# Density of states near the Fermi level, mean nearest-neighbour distance and work function for a set of films that contain copper

For this exercise we computed the density of states near the Fermi level, mean nearest-neighbour distance and work function of 9 films that contain copper with PBE, using VASP 6.6.1, and collected the results in the following table.

```
crystal	crystal structure	film	DOS within 0.2 eV of the Fermi level (states/eV per atom)	mean nearest-neighbour distance (Å)	work function (eV)
CoNiCu(11-20)	P3m1	3.8 Å	1.285	2.3712	4.405
CoCu(100)	C2/m	4.1 Å	0.970	2.4220	4.777
Ni3Cu2Sn2(001)	C2/m	9.7 Å	0.694	2.4489	4.244
CuRh(11-20)	WC type	4.0 Å	1.376	2.4840	4.443
Al2CoCuRu2(100)	Cmmm	4.1 Å	1.101	2.5006	4.550
ScCu(110)	CsCl type	4.6 Å	1.064	2.6190	3.467
LaAl3Cu(100)	I4mm	8.6 Å	0.631	2.6329	3.892
Ti5Cu3Ag2(100)	–	8 Å, Ag at the surface	1.095	2.6504	3.713
YCu(110)	CsCl type	9.8 Å	0.852	2.8611	3.222
```

As for the work function, the two ends of the range are marked by CoCu(100) with 4.777 eV and by YCu(110) with 3.222 eV. There is a general tendency in the table for the work function to decrease as the mean nearest-neighbour distance increases. Contrary to this tendency, Al2CoCuRu2(100) has a larger mean nearest-neighbour distance than CoNiCu(11-20) (2.5006 Å against 2.3712 Å), while its work function is larger (4.550 eV against 4.405 eV). A mean work function of 4.577 eV is found for the 3 crystals that contain cobalt, against 3.830 eV for all the others.